# Calculated maximum gap near the Fermi level and maximum atomic spin moment of silver-doped crystals

Calculated maximum gap near the Fermi level and maximum atomic spin moment are given for 7 silver-doped crystals, using PBE as implemented in VASP.

| crystal | crystal structure | defect | max. gap near the Fermi level (eV) | max. spin moment of an atom (μB) |
|---|---|---|---|---|
| K2MnTe2 | Ibam | Ag-doped, cell of 30 atoms | 0.8 | 4.163 |
| TiSiO4 | I-4 | Ag-doped, cell of 24 atoms | 2.4 | 0.138 |
| Mg2SiO4 | spinel | Ag-doped, cell of 56 atoms | 3.2 | 0.379 |
| MgSbF5 | P2_1/c | Ag-doped, cell of 28 atoms | 3.7 | 0.525 |
| SrCl2 | fluorite | Ag-doped, cell of 24 atoms | 3.9 | 0.204 |
| PbF2 | fluorite | Ag-doped, cell of 24 atoms | 4.4 | 0.233 |
| CaF2 | Pnma | Ag-doped, cell of 24 atoms | 4.9 | 0.545 |

The largest maximum atomic spin moment in the table belongs to Ag-doped K2MnTe2 (4.163 μB), the smallest to Ag-doped TiSiO4 (0.138 μB). Within this table, maximum gap near the Fermi level gives little indication of maximum atomic spin moment.